Calculated band gap, mean nearest-neighbour distance and density for crystals with the antifluorite structure

Each of the 8 crystals with the antifluorite structure in the table was calculated with PBE+D3 in CP2K, and the table gives the resulting band gap, mean nearest-neighbour distance and density.

```
crystal,band gap (eV),mean nearest-neighbour distance (Å),density (g/cm³)
Ca2As,0.000,3.0084,3.07
Li2Te,2.834,2.7790,3.56
Ag2S,0.000,2.6685,7.03
Na2Se,1.954,2.9435,2.64
Li2S,3.718,2.4289,1.73
Li2Se,3.235,2.5504,3.02
Al2Au,0.000,2.5888,7.80
Li2O,5.272,1.9800,2.08
```

Of all the entries, Ca2As reaches the largest mean nearest-neighbour distance and Li2O the smallest, with 3.0084 Å and 1.9800 Å respectively. As a rule, though not without exceptions, the band gap is smaller for crystals whose mean nearest-neighbour distance is larger.

The tendency does not hold for Li2Te and Al2Au. Although the mean nearest-neighbour distance of Li2Te is larger (2.7790 Å compared with 2.5888 Å), its band gap of 2.834 eV is larger than the 0.000 eV of Al2Au. The series Li2O 1.9800 Å, Li2S 2.4289 Å, Li2Se 2.5504 Å, Li2Te 2.7790 Å differs in a single element, taken from successive rows of one group, and its mean nearest-neighbour distance grows with every step.